For 12 crystals that contain sulfur, the elastic constant C13, Young's modulus and formation energy were calculated with PBE+D3(BJ) in the unnamed plane-wave code, and the results are collected in the table.

| crystal | structure | C13 (GPa) | Young's modulus (GPa) | formation energy (eV/atom) |
|---|---|---|---|---|
| GaInSeS | R3m | 12.00 | 46 | −0.5716 |
| Ga3InSe2S2 | P3m1 | 10.52 | 46 | −0.5976 |
| Ge2Se3S | P3m1 | 17.06 | 52 | −0.1938 |
| GaS | R-3m | 10.30 | 53 | −0.7311 |
| Sn2SeS3 | P3m1 | 14.38 | 55 | −0.4925 |
| PtSnSe2S2 | P3m1 | 20.17 | 63 | −0.4094 |
| Ti2SnS6 | P-3m1 | 11.67 | 69 | −1.0978 |
| ReSeS | R3m | 38.05 | 71 | −0.2648 |
| ReSeS | P3m1 | 29.60 | 85 | −0.2584 |
| Zr2CS2 | I4/mmm | 11.00 | 90 | −0.9125 |
| Mo4Te3Se3S2 | P3m1 | 13.88 | 97 | −0.5660 |
| W2Se3S | P-3m1 | 12.25 | 109 | −0.6531 |

Among these crystals, the formation energy is highest for Ge2Se3S and lowest for Ti2SnS6, at −0.1938 eV/atom and −1.0978 eV/atom respectively. On the whole, the formation energy and the elastic constant C13 rise together: where the formation energy is higher, the elastic constant C13 is mostly higher too. The trend does not hold everywhere. Compared with Ti2SnS6, Ga3InSe2S2 has a higher formation energy (−0.5976 eV/atom against −1.0978 eV/atom), but its elastic constant C13 is lower (10.52 GPa against 11.67 GPa). Ge2Se3S is another exception: it has the higher formation energy (−0.1938 eV/atom against −0.2648 eV/atom for ReSeS (R3m)), yet its elastic constant C13 is lower, at 17.06 GPa compared with 38.05 GPa. Grouping the table shows a mean formation energy of −0.4452 eV/atom among the 9 crystals that contain selenium and of −0.9138 eV/atom among the remainder.